Results for crystals of three elements: volume per atom, density and formation energy

For 16 crystals of three elements, the volume per atom, density and formation energy were calculated with r2SCAN using VASP. The results are tabulated below. The mean atomic mass was added from the formula and did not come from the calculations.

\begin{tabular}{lrrrrr}
\hline
crystal & structure & volume per atom (Å³) & density (g/cm³) & formation energy (eV/atom) & mean atomic mass (u) \\
\hline
WMo2N3 & Cm & 10.0 & 11.514 & -0.436 & 69.63 \\
VWO4 & P2\_1 & 10.4 & 7.919 & -2.372 & 49.80 \\
TiTaO4 & Pmmm & 11.3 & 7.191 & -3.113 & 48.80 \\
Ca2Mn3O8 & C2/m & 11.5 & 4.128 & -2.545 & 28.69 \\
Hf3NbO8 & P2/m & 12.3 & 8.520 & -3.581 & 63.03 \\
ZrHfCo4 & F-43m & 13.2 & 10.611 & -0.185 & 84.24 \\
W3P2N & P-62c & 13.2 & 13.159 & -0.084 & 104.58 \\
In5CuO8 & F-43m & 13.4 & 6.778 & -1.623 & 54.69 \\
TiVGe2 & Pmmm & 15.1 & 6.714 & -0.283 & 61.02 \\
In2Ag3Au3 & P-6m2 & 18.4 & 12.901 & -0.116 & 143.02 \\
AlInSe2 & Pmmm & 24.0 & 5.190 & -0.574 & 74.94 \\
Ga7Sb2As5 & R3m & 24.5 & 5.362 & -0.361 & 79.01 \\
Zn3Sn3As4 & P-42m & 25.6 & 5.536 & 0.172 & 85.20 \\
GeSnSe4 & Cmmm & 25.8 & 5.444 & -0.062 & 84.54 \\
InAgBi2 & P-6m2 & 28.7 & 9.263 & 0.096 & 160.16 \\
In5SbAs4 & R3m & 29.8 & 5.547 & -0.346 & 99.55 \\
\hline
\end{tabular}

- The volume per atom ranged from 10.0 Å³ for WMo2N3 up to 29.8 Å³ for In5SbAs4.
- Crystals with a higher mean atomic mass mostly had a larger volume per atom as well.
- One case ran the other way: W3P2N, with the higher mean atomic mass (104.58 u against 79.01 u for Ga7Sb2As5), had a volume per atom of 13.2 Å³, smaller than the 24.5 Å³ of Ga7Sb2As5.
- Another exception was found for In2Ag3Au3 and GeSnSe4. In2Ag3Au3 showed a higher mean atomic mass than GeSnSe4, 143.02 u against 84.54 u, while its volume per atom was smaller, 18.4 Å³ against 25.8 Å³.
- The volume per atom of ZrHfCo4 (13.2 Å³) differed clearly from that of Zn3Sn3As4 (25.6 Å³), even though their mean atomic mass was nearly equal (84.24 u and 85.20 u).
- The mean volume per atom was 26.6 Å³ among the 3 crystals that contain arsenic and 15.9 Å³ among the rest.